## Bulk modulus, lattice parameter c, static permittivity and refractive index of crystals of space group P2/c

Each row of the table belongs to one of 7 crystals of space group P2/c and gives bulk modulus, lattice parameter c, static permittivity and refractive index, calculated with PBEsol in VASP 6.6.1.

```
crystal,bulk modulus (GPa),c (Å),static relative permittivity,long-wavelength refractive index
NbGaO4,204.2,4.95,26,2.34
ScNbO4,174.4,5.08,26,2.34
NbInO4,174.4,5.15,20,2.30
ScTaO4,183.7,5.10,23,2.27
NbAlO4,211.0,4.87,23,2.25
YTaO4,156.5,5.29,16,2.17
HfGeO4,183.4,5.62,14,2.05
```

At the top of the range, NbAlO4 reaches a bulk modulus of 211.0 GPa. At the bottom stands YTaO4 with 156.5 GPa. A tendency is clear: where the bulk modulus is higher, the lattice parameter c is mostly smaller. Compare HfGeO4 with ScNbO4: HfGeO4 has the higher bulk modulus, 183.4 GPa against 174.4 GPa, and still its lattice parameter c (5.62 Å) is larger than that of ScNbO4 (5.08 Å).